## Calculated values: band gap and volume per atom of crystals that contain hafnium

In the following table, 13 crystals that contain hafnium are compared by their band gap and volume per atom, as calculated with GFN1-xTB in tblite 0.8.0. The chemical formula fixes the mean atomic mass, so this quantity requires no calculation.

```
crystal      structure  mean atomic mass (u)  band gap (eV)  volume per atom (Å³)
Zr3HfSe8          C222                    90           0.53                  26.3
Zr3HfSe4S4          C2                    75           0.71                  25.0
Zr3HfSe2S6          C2                    67           0.74                  24.5
Zr3HfS8           C222                    59           0.98                  24.2
ZrHfTi2Se8        Pmm2                    83           0.00                  24.1
HfTi3Se8            Cm                    79           0.22                  23.3
Zr3HfS8          I-42m                    59           0.70                  21.0
HfNb3S8          I-42m                    59           0.00                  18.5
HfSi4PbN8           Pm                    44           1.28                  12.9
Hf2TaSi9C12       P31m                    39           0.00                  12.4
HfTa2Si9C12       P31m                    39           0.00                  12.2
HfSi2N4           Imma                    42           0.81                   9.9
HfSi5N8          F-43m                    31           2.35                   9.7
```

The largest volume per atom belongs to Zr3HfSe8 (26.3 Å³), the smallest to HfSi5N8 (9.7 Å³). As a rule, though with some exceptions, the volume per atom is larger for crystals whose mean atomic mass is higher. The tendency does not hold for ZrHfTi2Se8 and Zr3HfSe4S4: ZrHfTi2Se8 has the higher mean atomic mass of the two, 83 u against 75 u, but its volume per atom, 24.1 Å³, is smaller than that of Zr3HfSe4S4, 25.0 Å³. The 5 crystals that contain silicon have a mean volume per atom of 11.4 Å³, compared with 23.4 Å³ for the rest.